### Computed change in volume per atom and distance to the site's neighbours for gold-doped crystals

The table covers 7 gold-doped crystals. Their change in volume per atom and distance to the site's neighbours were obtained from calculations with BEEF-vdW in VASP 6.6.1.

| crystal | crystal structure | defect | change in volume (%) | mean distance to neighbours (Å) |
|---|---|---|---|---|
| PtN2 | Pa-3 | Au-doped, cell of 24 atoms | 2.5 | 2.1975 |
| GaN | zinc blende | Au-doped, cell of 32 atoms | 2.2 | 2.2178 |
| Fe | fcc | Au-doped, cell of 27 atoms | 1.8 | 2.6312 |
| PtSn2 | fluorite | Au-doped, cell of 24 atoms | 1.7 | 2.9318 |
| Co5NiS8 | F-43m | Au-doped, cell of 56 atoms | 1.6 | 2.3895 |
| CuPt7 | Fm-3m | Au-doped, cell of 32 atoms | 0.6 | 2.8238 |
| Ti | hcp | Au-doped, cell of 36 atoms | 0.0 | 2.9129 |

Across the table, the change in volume per atom largely falls as the distance to the site's neighbours rises. The trend does not hold for Au-doped PtSn2 compared with Au-doped CuPt7. With a distance to the site's neighbours of 2.9318 Å against 2.8238 Å, Au-doped PtSn2 still has the larger change in volume per atom, 1.7 % against 0.6 %. In the table, Au-doped PtN2 has the smallest distance to the site's neighbours, 2.1975 Å, and Au-doped PtSn2 the largest, 2.9318 Å.